Films with (110) faces, calculated density of states near the Fermi level and work function

The density of states near the Fermi level and work function given here for 17 films with (110) faces were calculated, with PW91 as the method and GPAW 26.7.0 as the code. All structures were first relaxed with PBEsol and then used as they were.

```
crystal         crystal structure                     film  DOS within 0.2 eV of the Fermi level (states/eV per atom)  work function (eV)
In3W2(110)                      –   13 Å, W at the surface                                                       1.14                5.13
NiPtSiGe(110)              Pmc2_1                    9.1 Å                                                       0.37                4.79
Ta2In3(110)                     –  13 Å, Ta at the surface                                                       1.70                4.76
ZnCu2Hg(110)                 Pmmm                    6.4 Å                                                       0.26                4.64
MnFePdSi(110)               F-43m                    4.1 Å                                                       0.82                4.54
Ti2CuAu(110)                 P4mm                    9.0 Å                                                       0.85                4.41
Li3Zn2Ag5(110)                  –  11 Å, Zn at the surface                                                       0.35                4.32
WMoSi3Ge(110)                P4mm                    9.1 Å                                                       0.50                4.31
MoSiGe(110)                  I4mm                   11.5 Å                                                       0.54                4.20
In3Ag2(110)                     –  13 Å, Ag at the surface                                                       0.37                4.16
Al(110)                         –   7 Å, Al at the surface                                                       0.39                4.02
Al3In2(110)                     –   7 Å, In at the surface                                                       0.51                3.93
In(110)                         –  13 Å, In at the surface                                                       0.56                3.82
TaVC2(110)                 P4/mmm                    4.3 Å                                                       0.49                3.64
ZrC(110)                rock salt                   11.6 Å                                                       0.35                3.46
Li2MgTl(110)              Heusler                    9.4 Å                                                       0.41                3.45
Ti(110)                       fcc                    8.6 Å                                                       1.51                3.33
```

Of all entries, In3W2(110) has the largest work function (5.13 eV), while Ti(110) has the smallest (3.33 eV). The work function does not follow the density of states near the Fermi level in any clear way in this set.